This table gives computed minimum direct gaps for 8 crystals of space group Imm2 that contain oxygen. The calculations used G0W0@PBE as implemented in VASP. All structures had been relaxed with r2SCAN before these calculations. We list the mean atomic mass for reference. It derives from the formula, not from the calculations.

| crystal | mean atomic mass (u) | minimum direct gap (eV) |
|---|---|---|
| HfTiPb2O6 | 73.68 | 4.1 |
| SrCaHf2O6 | 58.07 | 5.9 |
| Hf2SiSnO8 | 52.65 | 4.3 |
| SrCaZr2O6 | 40.61 | 5.4 |
| LaYAl2O6 | 37.78 | 6.0 |
| SiGe2SnO8 | 35.00 | 4.0 |
| YScAl2O6 | 28.38 | 6.2 |
| Ti2SiGeO8 | 27.04 | 3.1 |

We find no clear trend between the mean atomic mass and the minimum direct gap. The 3 crystals that contain silicon have a mean minimum direct gap of 3.8 eV. The remaining crystals average 5.5 eV. The minimum direct gap spans from 3.1 eV for Ti2SiGeO8 to 6.2 eV for YScAl2O6.